# Computed band gaps: crystals of space group C2/m

In the table, 16 crystals of space group C2/m are given with their band gaps, which were obtained from HSE06+D3(BJ) calculations in the unnamed code. Prior to these calculations, the structures were relaxed with r2SCAN+D3(BJ). The mean atomic mass is derived from the formula of each crystal rather than calculated.

\begin{tabular}{lrr}
\hline
crystal & band gap (eV) & mean atomic mass (u) \\
\hline
H4C9N2O & 2.81 & 9.76 \\
H4C9SN2 & 1.55 & 10.76 \\
H4SeC9N2 & 0.00 & 13.69 \\
TeH4C9N2 & 0.00 & 16.73 \\
Sn2O3 & 2.04 & 57.08 \\
Nb2Sn3S10 & 0.45 & 57.50 \\
Nb2PdSe2S4 & 0.00 & 64.27 \\
Ge3As2P & 0.97 & 66.45 \\
HfTaNb2S8 & 0.00 & 66.81 \\
Pt2Sn3S10 & 2.11 & 71.13 \\
ZrHfV2Se8 & 0.00 & 83.61 \\
Al2GaTe3 & 1.99 & 84.41 \\
Zr2TiTe6 & 0.00 & 110.66 \\
TiGeTe6 & 0.55 & 110.76 \\
HfTeSe & 0.35 & 128.35 \\
In2Bi2Sb2Te9 & 0.28 & 135.97 \\
\hline
\end{tabular}

The 4 crystals that contain selenium have a mean band gap of 0.09 eV, the others one of 1.06 eV. No clear relation between band gap and mean atomic mass is seen in this table.